# Change in volume per atom, distance to the site's neighbours and substitution energy for a set of tantalum-doped crystals

The table lists 8 tantalum-doped crystals with their change in volume per atom, distance to the site's neighbours and substitution energy. All values were calculated with PET-OMat-S+D3(BJ) in UPET.

```
crystal,crystal structure,defect,change in volume (%),mean distance to neighbours (Å),substitution energy (eV)
ZnTe,zinc blende,"Ta-doped, cell of 32 atoms",1.198,2.7284,3.493
WMoSe2S2,P-6m2,"Ta-doped, cell of 24 atoms",0.735,2.5519,-0.619
WMo3Se4S4,P3m1,"Ta-doped, cell of 36 atoms",0.392,2.5528,-0.207
WMoSe3S,P3m1,"Ta-doped, cell of 36 atoms",0.373,2.5004,-0.843
W4TeS7,P3m1,"Ta-doped, cell of 36 atoms",0.331,2.4370,-0.833
W4Te3S5,P3m1,"Ta-doped, cell of 36 atoms",0.169,2.4602,-1.146
TiSnPb2O6,P4mm,"Ta-doped, cell of 40 atoms",-0.904,2.0085,-4.206
HfSeS,P3m1,"Ta-doped, cell of 27 atoms",-2.098,2.5409,1.902
```

The substitution energy ranges from -4.206 eV for Ta-doped TiSnPb2O6 to 3.493 eV for Ta-doped ZnTe. The table shows a trend. When the distance to the site's neighbours is larger, the substitution energy is mostly higher too. Ta-doped HfSeS and Ta-doped WMoSe2S2 are a counterexample. With 2.5519 Å against 2.5409 Å, Ta-doped WMoSe2S2 has the larger distance to the site's neighbours. But its substitution energy is lower: -0.619 eV, against 1.902 eV for Ta-doped HfSeS. All defects here carry no charge. The energies assume that atoms are exchanged with the pure elements.